# Films that contain zinc compared by minimum direct gap, ionisation energy and electron affinity

This table covers 14 films that contain zinc. Their minimum direct gap, ionisation energy and electron affinity were calculated in Quantum ESPRESSO at the PBE level. The structures had been relaxed beforehand with PBEsol.

| crystal | crystal structure | film | minimum direct gap (eV) | ionisation energy (eV) | electron affinity (eV) |
|---|---|---|---|---|---|
| ZnS(110) | zinc blende | 7.6 Å | 2.542 | 6.043 | 3.5 |
| MgZnSe2(11-20) | P3m1 | 8.2 Å | 2.453 | 6.022 | 3.6 |
| Ta2ZnO6(001) | C2 | 11.7 Å | 3.928 | 5.996 | 2.1 |
| ZnGeN2(010) | Pna2_1 | 9.6 Å | 1.699 | 5.974 | 4.3 |
| ZnCdSeS(11-20) | P3m1 | 8.1 Å | 1.998 | 5.958 | 4.0 |
| ZnCdHgS3(11-20) | P3m1 | 8.0 Å | 1.476 | 5.870 | 4.4 |
| MgZnO2(11-20) | – | 8 Å, Zn at the surface | 2.087 | 5.478 | 3.5 |
| Zn2TeS(11-20) | P3m1 | 8.1 Å | 2.037 | 5.446 | 3.4 |
| ZnHgTeSe(11-20) | P3m1 | 8.6 Å | 1.124 | 5.377 | 4.3 |
| ZnCd2Te2Se(11-20) | P3m1 | 8.8 Å | 1.446 | 5.328 | 3.9 |
| Mg3Zn5Sn2O10(11-20) | – | 8 Å, Sn at the surface | 2.025 | 5.265 | 3.4 |
| ZnSnAs2(110) | I-42d | 4.1 Å | 1.243 | 5.086 | 4.2 |
| Mg5Zn3Hg2O10(11-20) | – | 8 Å, Hg at the surface | 1.892 | 4.923 | 3.2 |
| CaZn2Sb2(11-20) | P-3m1 | 8.8 Å | 0.804 | 3.960 | 3.2 |

Crystals with a higher ionisation energy tend to have a larger minimum direct gap as well. ZnGeN2(010) runs against this trend: its ionisation energy is higher than that of Zn2TeS(11-20) (5.974 eV against 5.446 eV), yet its minimum direct gap, at 1.699 eV, is smaller than the 2.037 eV of Zn2TeS(11-20). ZnCdHgS3(11-20) is another exception: its ionisation energy of 5.870 eV is higher than the 5.265 eV of Mg3Zn5Sn2O10(11-20), yet its minimum direct gap of 1.476 eV is smaller than the 2.025 eV of Mg3Zn5Sn2O10(11-20). Compare Ta2ZnO6(001) and ZnGeN2(010). Their ionisation energies are close, 5.996 eV and 5.974 eV, yet their minimum direct gaps are 3.928 eV and 1.699 eV.